A table of crystals that contain aluminium: formation energy and mean nearest-neighbour distance

For each of 17 crystals that contain aluminium, the table gives the formation energy and mean nearest-neighbour distance, computed with PET-OMAD-S using the UPET code.

```
crystal      structure  formation energy (eV/atom)  mean nearest-neighbour distance (Å)
Al5Cd             P2/m                      0.0693                                 2.84
Al7Ga           P4/mmm                      0.0057                                 2.83
Al3Au            Fm-3m                     -0.0287                                 2.79
ZnAl2            P-3m1                      0.0117                                 2.75
Al5AuW2         P4/mmm                     -0.0722                                 2.73
NaMg2AlTe4       I-42m                     -0.7058                                 2.71
AlGa4Sb5          Imm2                     -0.1216                                 2.65
LiAl2Pd        Heusler                     -0.6399                                 2.62
ScAl2BSb4         P3m1                      0.0975                                 2.53
AlGa3SbAs3          Cm                     -0.2693                                 2.47
Al2BiP             R3m                     -0.1142                                 2.47
AlGa6As5P2          Cm                     -0.3508                                 2.40
Al2GaAs2P           Cm                     -0.4277                                 2.40
AlGa4As4N          R3m                     -0.2564                                 2.29
Al3SbPN             Cm                     -0.4964                                 2.12
ScAlN2            P2/m                     -1.6474                                 2.10
Al3GaInB3N8         Pm                     -0.8486                                 1.71
```

For formation energy, ScAl2BSb4 sits at the upper end of the table with 0.0975 eV/atom and ScAlN2 at the lower end with -1.6474 eV/atom. The mean nearest-neighbour distance and the formation energy move together for most of these crystals, a larger mean nearest-neighbour distance generally coming with a higher formation energy.

The comparison of NaMg2AlTe4 with AlGa4As4N goes against the trend. With 2.71 Å to 2.29 Å, NaMg2AlTe4 has the larger mean nearest-neighbour distance, but with -0.7058 eV/atom to -0.2564 eV/atom, its formation energy is the lower of the two. Another pair that goes against the trend is Al3Au and ScAl2BSb4. Although Al3Au has a larger mean nearest-neighbour distance (2.79 Å, against 2.53 Å for ScAl2BSb4), its formation energy is lower: -0.0287 eV/atom as opposed to 0.0975 eV/atom. Among the 4 crystals that contain nitrogen, the mean formation energy comes to -0.8122 eV/atom, whereas the other crystals average -0.1958 eV/atom. With a mean nearest-neighbour distance of 2.12 Å, Al3SbPN nearly matches ScAlN2 at 2.10 Å, yet the two part company on formation energy, with -0.4964 eV/atom and -1.6474 eV/atom.